**Point defects in crystals that contain arsenic: distance to the site's neighbours and change in volume per atom**

This table holds distance to the site's neighbours and change in volume per atom for 9 point defects in crystals that contain arsenic. The calculations used PBE+D3(BJ) as implemented in SIESTA.

| crystal | crystal structure | defect | mean distance to neighbours (Å) | change in volume (%) |
|---|---|---|---|---|
| Ga3BiAs2 | Cm | 25% Ge | 2.4573 | −0.06 |
| Ga3As2P | Cm | S-doped, cell of 24 atoms | 2.4928 | 0.67 |
| In2AsP | Cm | 8.33% Sn | 2.6455 | 1.35 |
| AlGa2As3 | P3m1 | 4.17% Bi | 2.6479 | 1.45 |
| GaInAs2 | R3m | 14.3% Sn, +0.8% biaxial strain in the (0001) plane | 2.6627 | 0.51 |
| AlIn2Sb2As | P3m1 | 25% Cd | 2.6930 | −1.12 |
| K2AgAs | Cmcm | 12.5% Sn | 2.7120 | 2.14 |
| In5Sb2As3 | R3m | 20% Pb | 2.7941 | 4.41 |
| BiAsTe2Se | R3m | 14.3% P | 2.8322 | −0.98 |

In this set, the distance to the site's neighbours does not follow the change in volume per atom in any clear way. Of the crystals, 4 contain gallium. Their mean distance to the site's neighbours is 2.5652 Å, against 2.7354 Å for the others. In distance to the site's neighbours, Ga3BiAs2 with 25% Ge sits at the bottom with 2.4573 Å. BiAsTe2Se with 14.3% P sits at the top with 2.8322 Å.